Listed are 11 crystals that contain yttrium with their Debye temperature, electron mean free path at 300 K and elastic constant C44, as calculated in the unnamed code with PBEsol.

```
crystal           elastic Debye temperature (K)  electron mean free path at 300 K (nm)  C44 (GPa)
Y3Sb2S (P-3m1)                            307.1                                   7.76         66
Y3Mg2Al (P-3m1)                           322.3                                   3.31         27
La3YN (Pm-3m)                             246.3                                   2.97         34
YMg (CsCl type)                           279.5                                   2.67         40
Y3Zn2Au (P4/mmm)                          260.3                                   2.88         43
YP (rock salt)                            434.6                                  30.43         45
Y3Zn2Ag (P4/mmm)                          272.7                                   3.07         41
Y2Sc2O (P4/mmm)                           385.2                                   3.15         61
YCu (CsCl type)                           300.6                                   6.71         40
YZn (CsCl type)                           289.7                                   1.97         47
Y6Al2C (Fm-3m)                            359.2                                   4.15         50
```

At the top of the range in electron mean free path at 300 K stood YP with 30.43 nm, and at the bottom YZn with 1.97 nm. In most pairs of crystals, the one with the longer electron mean free path at 300 K also had the higher Debye temperature. Against this tendency, Y3Sb2S had a longer electron mean free path at 300 K than Y2Sc2O (7.76 nm and 3.15 nm) but a lower Debye temperature (307.1 K and 385.2 K).